# Computed band gap, lattice parameter c and volume per atom for a set of crystals of space group P422 that contain oxygen

The following table lists 6 crystals of space group P422 that contain oxygen together with their band gap, lattice parameter c and volume per atom, values that were obtained from PBE calculations carried out in VASP.

```
crystal    band gap (eV)  c (Å)  volume per atom (Å³)
ZrHfNb2O8            0.0   5.08                  11.2
ZrHfTi2O8            2.9   4.90                  10.7
ZrHfGe2O8            3.6   4.74                  10.5
HfTi2MoO8            0.0   4.90                  10.3
HfTi2GeO8            0.5   4.87                  10.1
ZrHfSi2O8            3.4   4.54                   9.9
```

- Within this set, ZrHfNb2O8 has the largest lattice parameter c, at 5.08 Å, whereas ZrHfSi2O8 has the smallest lattice parameter c, at 4.54 Å.
- On the whole, crystals with a larger lattice parameter c tend to have a smaller band gap, although the tendency is not without exceptions.
- ZrHfTi2O8 runs against this tendency: its lattice parameter c of 4.90 Å is larger than that of HfTi2GeO8 (4.87 Å), yet its band gap, 2.9 eV, is larger than the 0.5 eV found for HfTi2GeO8.

Measured band gaps are, as a rule, larger than those calculated with PBE.